**Density and maximum zone-centre phonon frequency without LO shift of selected crystals that contain selenium**

Here are density and maximum zone-centre phonon frequency without LO shift of 14 crystals that contain selenium. Every number comes from a PBEsol calculation in VASP.

```
crystal,density (g/cm³),"max. phonon at Γ, no LO shift (cm⁻¹)"
Be2SeS (I-42d),3.5,636
Mg2AlAgSe4 (I-42m),4.1,350
Mg6WSeO12 (R-3),4.7,842
MgZn3Se4 (Cm),4.8,310
MgSnSe2 (R-3m),5.3,226
BaTeSe (Fmmm),5.5,232
ZnCd3Se4 (Pm),5.6,207
Zn4Te3Se (Pmm2),5.7,207
NbAg3Te3Se (R3m),6.0,279
LaTlSe2 (R-3m),6.8,153
SnPbSeS (P3m1),6.8,196
CdPb2SeS2 (P3m1),7.6,234
TlBiTeSe (R3m),8.2,125
PbSe (NiAs type),8.3,146
```

The highest density in the table belongs to PbSe (8.3 g/cm³), the lowest to Be2SeS (3.5 g/cm³). In most cases, the crystal with the higher maximum zone-centre phonon frequency without LO shift has the lower density. The tendency breaks for CdPb2SeS2 and ZnCd3Se4. Although the maximum zone-centre phonon frequency without LO shift of CdPb2SeS2 (234 cm⁻¹) is higher than that of ZnCd3Se4 (207 cm⁻¹), the density of CdPb2SeS2 (7.6 g/cm³) is higher than that of ZnCd3Se4 (5.6 g/cm³).